**Table of mean nearest-neighbour distance, density and net spin moment per atom for crystals of two elements**

Calculations with r2SCAN+D3(BJ), carried out in VASP, yielded the mean nearest-neighbour distance, density and net spin moment per atom of the 15 crystals of two elements shown in the table.

```
crystal  structure  mean nearest-neighbour distance (Å)  density (g/cm³)  net moment per atom (μB)
GdN      rock salt                                 2.48             9.36                     3.500
GdAs     rock salt                                 2.93             7.70                     3.499
MoO2      fluorite                                 2.13             7.14                     0.667
GdP      rock salt                                 2.85             6.72                     3.497
VTe2     CdI2 type                                 2.71             6.62                     0.433
VTe2      P6_3/mmc                                 2.71             6.55                     0.334
MoO2        rutile                                 1.99             6.22                     0.667
TiTe2         Pa-3                                 2.86             6.20                     0.662
CuF         I4/mmm                                 2.15             5.99                     0.042
MoO2      I4_1/amd                                 2.01             5.50                     0.666
CoO2     CdI2 type                                 1.86             5.27                     0.333
CuF2          Pbca                                 1.91             5.26                     0.000
CrI2          P2_1                                 2.74             5.08                     0.000
VS2       P6_3/mmc                                 2.35             3.65                     0.323
VF4         P2_1/c                                 1.81             3.49                     0.200
```

A general tendency is observed for the density and the net spin moment per atom to rise together. The tendency is not followed by VTe2 (P6_3/mmc) and MoO2 (I4_1/amd). Although the density of VTe2 (P6_3/mmc) is higher (6.55 g/cm³ against 5.50 g/cm³), its net spin moment per atom is smaller than that of MoO2 (I4_1/amd) (0.334 μB against 0.666 μB). Likewise, CuF2 is found to have a higher density than VF4, 5.26 g/cm³ as opposed to 3.49 g/cm³, while its net spin moment per atom is nevertheless smaller, with 0.000 μB for CuF2 and 0.200 μB for VF4. Averaged over the 3 crystals that contain gadolinium, the net spin moment per atom is 3.499 μB, compared with 0.361 μB for the rest of the table. Along the series GdN 3.500 μB, GdP 3.497 μB, GdAs 3.499 μB, where only one element changes down a group, the net spin moment per atom rises at some steps and falls at others. GdP and VTe2 (CdI2 type) are nearly alike in density (6.72 g/cm³ and 6.62 g/cm³) yet differ clearly in net spin moment per atom (3.497 μB and 0.433 μB).